The values in this table come from r2SCAN calculations in the unnamed code and cover the maximum atomic spin moments of 11 crystals that contain nickel. The crystal structures come from a prior relaxation with PBE. The mean atomic mass column derives from the formula of each crystal, not from the calculations.

| crystal | structure | mean atomic mass (u) | max. spin moment of an atom (μB) |
|---|---|---|---|
| FeNiW6 | Pm-3 | 152.20 | 2.5 |
| RbK3Ni2O4 | Amm2 | 38.41 | 1.3 |
| Fe3CoNi8 | P2/m | 58.00 | 3.2 |
| NiSb2O4 | P4_2/mbc | 52.32 | 1.7 |
| Sc2Ni2N3Cl3 | P-6m2 | 35.57 | 1.6 |
| NiAgO2 | Cmcm | 49.64 | 1.0 |
| Fe2CoNi3Pt2 | C2/m | 92.11 | 3.3 |
| ZnCoNiO4 | Imma | 35.29 | 1.0 |
| Co6Ni5Cu | P3m1 | 59.22 | 2.0 |
| CrNiAs | P-62m | 61.87 | 3.2 |
| Cr2NiTe4 | C2/m | 96.16 | 3.2 |

Averaged over the 4 crystals that contain oxygen, the maximum atomic spin moment is 1.2 μB, compared with 2.7 μB for the rest. In general, the maximum atomic spin moment rises with the mean atomic mass, although not in every case. Counter to this tendency, the maximum atomic spin moment of FeNiW6 (2.5 μB) is smaller than that of Fe3CoNi8 (3.2 μB), even though the mean atomic mass of FeNiW6 is higher (152.20 u vs 58.00 u). A further exception is NiAgO2. Compared with Sc2Ni2N3Cl3, it shows a higher mean atomic mass (49.64 u versus 35.57 u) but a maximum atomic spin moment that is smaller (1.0 μB versus 1.6 μB).